Calculated density, mean nearest-neighbour distance, effective electron mass and minimum direct gap for crystals that contain sodium

We calculated density, mean nearest-neighbour distance, effective electron mass and minimum direct gap for 13 crystals that contain sodium. The runs used PBE+D3 in CP2K. Results are in the table.

<table>
<tr><th>crystal</th><th>structure</th><th>density (g/cm³)</th><th>mean nearest-neighbour distance (Å)</th><th>electron mass (mₑ)</th><th>minimum direct gap (eV)</th></tr>
<tr><td>NaNO3</td><td>R-3c</td><td>2.23</td><td>1.50</td><td>2.50</td><td>3.3</td></tr>
<tr><td>NaAlS2</td><td>I4_1/amd</td><td>2.62</td><td>2.37</td><td>0.57</td><td>2.4</td></tr>
<tr><td>NaAgF2</td><td>R-3m</td><td>4.98</td><td>2.37</td><td>0.55</td><td>1.7</td></tr>
<tr><td>K2NaAlF6</td><td>Fm-3m</td><td>2.87</td><td>2.10</td><td>0.54</td><td>6.9</td></tr>
<tr><td>Na2HgO2</td><td>I4/mmm</td><td>5.80</td><td>2.15</td><td>0.53</td><td>1.8</td></tr>
<tr><td>NaS</td><td>P6_3/mmc</td><td>2.08</td><td>2.53</td><td>0.49</td><td>1.2</td></tr>
<tr><td>Na5PH2</td><td>P4/mmm</td><td>1.40</td><td>2.43</td><td>0.37</td><td>0.5</td></tr>
<tr><td>NaLuSeS</td><td>I4_1md</td><td>5.75</td><td>2.71</td><td>0.36</td><td>2.0</td></tr>
<tr><td>Na3HI2</td><td>P4/mmm</td><td>2.81</td><td>2.75</td><td>0.35</td><td>3.4</td></tr>
<tr><td>Na2O</td><td>antifluorite</td><td>2.46</td><td>2.39</td><td>0.33</td><td>2.0</td></tr>
<tr><td>KNaAgI3</td><td>Pmm2</td><td>3.85</td><td>3.07</td><td>0.27</td><td>2.3</td></tr>
<tr><td>K5NaSe3</td><td>P-62m</td><td>2.35</td><td>3.11</td><td>0.25</td><td>1.1</td></tr>
<tr><td>NaTlSb2S4</td><td>C2/m</td><td>5.00</td><td>2.73</td><td>0.21</td><td>0.8</td></tr>
</table>

The effective electron mass ranges from 0.21 mₑ for NaTlSb2S4 to 2.50 mₑ for NaNO3. In most cases, a larger mean nearest-neighbour distance goes with a smaller effective electron mass. The trend fails for NaAlS2 and K2NaAlF6. Of the two, NaAlS2 has the larger mean nearest-neighbour distance, at 2.37 Å against 2.10 Å. Yet its effective electron mass of 0.57 mₑ is larger than the 0.54 mₑ of K2NaAlF6. The 3 crystals that contain oxygen have a mean effective electron mass of 1.12 mₑ. The others average 0.40 mₑ.